Data: density of states near the Fermi level and lattice parameter a of 11 crystals of space group F-43m, each value calculated in GPAW 26.7.0 with r2SCAN.

<table>
<tr><th>crystal</th><th>DOS within 0.2 eV of the Fermi level (states/eV per atom)</th><th>a (Å)</th></tr>
<tr><td>KNbCdWO6</td><td>0.28</td><td>7.9083</td></tr>
<tr><td>AuHg2Bi</td><td>0.52</td><td>7.2819</td></tr>
<tr><td>Ca2LiGe</td><td>0.61</td><td>7.2711</td></tr>
<tr><td>Li2TlCd</td><td>0.25</td><td>6.7845</td></tr>
<tr><td>LiMgPtSn</td><td>0.26</td><td>6.4510</td></tr>
<tr><td>Cu2AgSb</td><td>0.28</td><td>6.4361</td></tr>
<tr><td>Li2PdSb</td><td>0.31</td><td>6.3610</td></tr>
<tr><td>LiMgAuPd</td><td>0.31</td><td>6.3516</td></tr>
<tr><td>TaAlAgRu</td><td>0.90</td><td>6.3181</td></tr>
<tr><td>Li2AlAg</td><td>0.31</td><td>6.2850</td></tr>
<tr><td>Be5Pd</td><td>0.14</td><td>5.9953</td></tr>
</table>

In the table, TaAlAgRu has the highest density of states near the Fermi level, at 0.90 states/eV per atom, and Be5Pd has the lowest density of states near the Fermi level, at 0.14 states/eV per atom. Sorting by the lattice parameter a does not give any clear pattern in the density of states near the Fermi level. With lattice parameter a values of 6.3181 Å and 6.2850 Å, TaAlAgRu and Li2AlAg are nearly alike in this respect, yet their density of states near the Fermi level is 0.90 states/eV per atom and 0.31 states/eV per atom, respectively. These results do not establish that each crystal can be made. Some of the structures exist only on paper.